Values of effective electron mass, formation energy, mean nearest-neighbour distance and band gap for crystals of space group R-3m

Here we look at 6 crystals of space group R-3m. For each one the table gives effective electron mass, formation energy, mean nearest-neighbour distance and band gap, calculated with PW91 using GPAW.

| crystal | electron mass (mₑ) | formation energy (eV/atom) | mean nearest-neighbour distance (Å) | band gap (eV) |
|---|---|---|---|---|
| SrPbF4 | 0.619 | -3.17 | 2.542 | 4.6 |
| ScInN2 | 0.724 | -0.79 | 2.281 | 1.9 |
| Mg6As3P | 0.097 | -0.51 | 2.633 | 0.6 |
| BaMgS2 | 0.454 | -1.68 | 2.840 | 2.0 |
| Mg6AsP3 | 0.302 | -0.53 | 2.609 | 0.6 |
| BaSrF4 | 0.502 | -3.92 | 2.566 | 6.6 |

For the mean nearest-neighbour distance, the two ends of the range are BaMgS2 and ScInN2. BaMgS2 sits at the top with 2.840 Å, and ScInN2 sits at the bottom with 2.281 Å. Most crystals with a larger mean nearest-neighbour distance have a smaller effective electron mass. This is a tendency, not a strict rule. BaMgS2 and Mg6As3P go against this tendency. BaMgS2 has the larger mean nearest-neighbour distance of the two (2.840 Å and 2.633 Å), but its effective electron mass of 0.454 mₑ is larger than that of Mg6As3P, which is 0.097 mₑ. The band gaps here come from PW91, and such band gaps are usually smaller than measured ones.